The table lists the densities of states near the Fermi level of 13 crystals that contain arsenic, calculated with r2SCAN in VASP 6.6.1. All structures used here had previously been relaxed with PBEsol. Only the mean atomic mass is taken directly from the formula.

<table>
<tr><th>crystal</th><th>structure</th><th>DOS within 0.2 eV of the Fermi level (states/eV per atom)</th><th>mean atomic mass (u)</th></tr>
<tr><td>SrZn2SbAs</td><td>P3m1</td><td>0.02</td><td>83</td></tr>
<tr><td>Ga2In2Sb3As</td><td>Pm</td><td>0.05</td><td>101</td></tr>
<tr><td>Cd4As2S</td><td>P3m1</td><td>0.07</td><td>90</td></tr>
<tr><td>Ga2BSb2As</td><td>Imm2</td><td>0.07</td><td>78</td></tr>
<tr><td>Cd2AsI</td><td>P3m1</td><td>0.08</td><td>107</td></tr>
<tr><td>ScAlAs2</td><td>I4_1/amd</td><td>0.11</td><td>55</td></tr>
<tr><td>Na3SbAs2Cl2</td><td>Fmm2</td><td>0.32</td><td>51</td></tr>
<tr><td>NiAs2</td><td>Pnnm</td><td>0.37</td><td>70</td></tr>
<tr><td>ZnSiAs2</td><td>P4/mmm</td><td>0.42</td><td>61</td></tr>
<tr><td>AlIn4Sb4As</td><td>P4mm</td><td>0.42</td><td>105</td></tr>
<tr><td>Mg3Pd3As4</td><td>P-43m</td><td>0.52</td><td>69</td></tr>
<tr><td>Li2Fe2AsP</td><td>P4mm</td><td>0.53</td><td>39</td></tr>
<tr><td>BiAs3Te4Se2</td><td>Imm2</td><td>0.53</td><td>110</td></tr>
</table>

Nearly equal in density of states near the Fermi level (0.52 states/eV per atom and 0.53 states/eV per atom), Mg3Pd3As4 and Li2Fe2AsP differ clearly in mean atomic mass (69 u and 39 u). The values of density of states near the Fermi level and mean atomic mass in the table appear unrelated.